### Computed values of bulk modulus, Poisson's ratio and Debye temperature in crystals that contain cadmium

This table covers 9 crystals that contain cadmium. For each crystal it gives bulk modulus, Poisson's ratio and Debye temperature. The values come from CHGNet 0.3.0 calculations run in the chgnet package.

| crystal | structure | bulk modulus (GPa) | Poisson's ratio | elastic Debye temperature (K) |
|---|---|---|---|---|
| ZnCd3Te4 | P-43m | 34.0 | 0.4577 | 77 |
| ZnCd3S4 | P-43m | 53.0 | 0.4041 | 181 |
| CdCO3 | R-3c | 80.7 | 0.3755 | 315 |
| MgCdCo4O6 | Cm | 87.5 | 0.3896 | 293 |
| MgCd2O3 | P3m1 | 87.7 | 0.4256 | 218 |
| ZnCd5O6 | P31m | 88.0 | 0.3887 | 246 |
| CdCo2O3 | Cm | 89.5 | 0.4040 | 255 |
| CdPd | WC type | 106.1 | 0.4316 | 158 |
| Zn2CdO3 | Cmc2_1 | 111.2 | 0.3865 | 303 |

The Poisson's ratio ranges from 0.3755 for CdCO3 to 0.4577 for ZnCd3Te4. Crystals with a higher Debye temperature mostly have a lower Poisson's ratio. The tendency does not hold for every pair. For MgCdCo4O6, the Debye temperature is higher than for ZnCd5O6 (293 K and 246 K), but the Poisson's ratio is higher (0.3896 and 0.3887).